# Calculated minimum direct gap, electron affinity and ionisation energy of films that contain phosphorus

This table gives minimum direct gap, electron affinity and ionisation energy for 15 films that contain phosphorus. Calculations done in CP2K at the PBEsol level. Geometry came from an earlier relaxation with r2SCAN, not with the method used here.

| crystal | crystal structure | film | minimum direct gap (eV) | electron affinity (eV) | ionisation energy (eV) |
|---|---|---|---|---|---|
| BiPO4(001) | Cmcm | 14.4 Å | 3.9 | 3.3 | 7.151 |
| Al2PN(11-20) | R3m | 3.5 Å | 2.9 | 3.4 | 6.089 |
| AlGaIn3P5(11-20) | R3m | 4.0 Å | 2.1 | 3.7 | 5.675 |
| Al5As3P2(11-20) | R3m | 7.9 Å | 1.4 | 4.4 | 5.618 |
| Al2GaAs2P(11-20) | P3m1 | 4.0 Å | 2.0 | 3.7 | 5.581 |
| Al2In3As3P2(11-20) | R3m | 6.2 Å | 0.6 | 4.8 | 5.389 |
| Ga3As2P(100) | I-4m2 | 4.0 Å | 1.5 | 3.8 | 5.292 |
| Al3SbPN(010) | Cm | 7.3 Å | 1.1 | 4.0 | 5.003 |
| Ga5As3P2(100) | Imm2 | 7.9 Å | 1.1 | 3.9 | 4.996 |
| Ga2In3As3P2(11-20) | R3m | 8.3 Å | 1.1 | 3.8 | 4.994 |
| Al3Ga2Sb4P(11-20) | R3m | 8.5 Å | 1.1 | 4.2 | 4.902 |
| CaZn2P2(11-20) | P-3m1 | 8.0 Å | 1.3 | 3.0 | 4.258 |
| SrCaCu2P2(11-20) | P-3m1 | 6.0 Å | 0.4 | 3.6 | 3.978 |
| Li4PH(001) | I4_1/a | 15.1 Å | 1.5 | 2.1 | 3.406 |
| Sr3P4(010) | Fdd2 | 12.9 Å | 0.9 | 2.4 | 3.312 |

Sorting by minimum direct gap roughly sorts by ionisation energy too. A larger minimum direct gap mostly goes with a higher ionisation energy. Compare Li4PH(001) and Al2In3As3P2(11-20). Li4PH(001) has the larger minimum direct gap, 1.5 eV against 0.6 eV. But its ionisation energy is lower, 3.406 eV against 5.389 eV. Minimum direct gap runs from 0.4 eV for SrCaCu2P2(11-20) up to 3.9 eV for BiPO4(001).